Layer spacing and energy above the bulk for a set of sheets that contain selenium

This table gives calculated values of the layer spacing and energy above the bulk for 7 sheets that contain selenium. All values come from PBE+D3 calculations run in GPAW.

```
crystal	form	layer spacing (Å)	energy above the bulk (J/m²)
GeSeS	3 layers	6.0448	0.33
SnSe2	2 layers	6.2210	0.32
Ga2SeS	2 layers	7.7656	0.29
SnSeS	4 layers	6.1041	0.32
GaInSeS	3 layers	8.0985	0.30
Sb2TeSe2	2 layers	9.6745	0.35
InSe	2 layers	8.3975	0.29
```

In this table, the energy above the bulk and the layer spacing show no clear relation.